**Computed electron affinity and band gap for films with (100) faces that contain oxygen**

This table covers 10 films with (100) faces that contain oxygen. For each it gives electron affinity and band gap, as calculated with HSE06 using VASP. The structures were relaxed with PBEsol before these calculations.

| crystal | crystal structure | film | electron affinity (eV) | band gap (eV) |
|---|---|---|---|---|
| HfTiO4(100) | Pmn2_1 | 3.9 Å | 2.781 | 5.90 |
| HfO2(100) | – | 7 Å, O at the surface | 1.563 | 5.25 |
| BaBiBrO2(100) | I4mm | 6.1 Å | 2.970 | 2.49 |
| LiGaO2(100) | Pna2_1 | 8.1 Å | 3.235 | 3.59 |
| Sn5S2O8(100) | – | 12 Å, S at the surface | 5.915 | 0.66 |
| Hf2Ti2SeO7(100) | – | 8 Å, Se at the surface | 3.870 | 3.95 |
| ZrTiO4(100) | I-4m2 | 9.7 Å | 3.438 | 3.95 |
| TiO2(100) | P4_2/mnm | 9.2 Å | 4.798 | 3.94 |
| GeSnO4(100) | Cmmm | 12.9 Å | 6.873 | 2.22 |
| Zr5Ti5S2O18(100) | – | 10 Å, S at the surface | 4.251 | 3.81 |

HfTiO4(100) has the largest band gap in the table, 5.90 eV. Sn5S2O8(100) has the smallest band gap, 0.66 eV. The band gap and the electron affinity tend to run opposite. A larger band gap usually comes with a smaller electron affinity. One exception is Hf2Ti2SeO7(100) against BaBiBrO2(100). Hf2Ti2SeO7(100) has the larger band gap (3.95 eV against 2.49 eV), but its electron affinity is larger: 3.870 eV against 2.970 eV. Averaged over the 3 crystals that contain hafnium, the band gap is 5.03 eV. For the others it is 2.95 eV.